## Films with (110) faces: net spin moment per atom, density of states near the Fermi level and work function

Here is a table of 16 films with (110) faces with their net spin moment per atom, density of states near the Fermi level and work function, all calculated with PBE in SIESTA 5.4.2.

```
crystal,crystal structure,film,net moment per atom (μB),DOS within 0.2 eV of the Fermi level (states/eV per atom),work function (eV)
NbMnN(110),I4_1md,4.5 Å,0.6,0.7,3.12
Nb3V2(110),–,"12 Å, V at the surface",0.7,1.2,3.26
Ti2AlPt(110),–,"8 Å, Pt at the surface",0.3,1.1,3.36
Fe(110),fcc,4.9 Å,2.8,1.0,3.55
Ti2AlGa(110),–,"8 Å, Ga at the surface",0.1,1.0,3.61
MnFe2Ni(110),Pmmm,4.1 Å,2.5,1.1,3.80
ZrMnInAu(110),P4mm,7.4 Å,0.8,0.9,3.93
Co(110),fcc,6.2 Å,1.8,1.2,4.01
AlFe(110),CsCl type,4.0 Å,1.1,0.9,4.17
MnBiSb3(110),–,"8 Å, Bi at the surface",0.8,0.6,4.18
FeCo2Ni2(110),I4/mmm,3.5 Å,1.6,1.6,4.23
MnCo2Pd(110),P4mm,3.9 Å,2.0,1.2,4.29
AlCo3Pt2(110),–,"11 Å, Al at the surface",0.9,1.5,4.33
MnGa(110),P4/mmm,7.7 Å,1.5,0.8,4.36
Fe3C2(110),I4/mmm,6.0 Å,0.8,0.7,4.80
NiPt(110),P4/mmm,5.8 Å,0.6,1.6,4.96
```

I could not see any consistent connection between the work functions and the net spin moments per atom in this set. Among the crystals, 5 contain iron. Their average net spin moment per atom is 1.8 μB, against 0.9 μB for the rest of the table. At the top end of the net spin moment per atom column sits Fe(110) with 2.8 μB. At the bottom end sits Ti2AlGa(110) with 0.1 μB.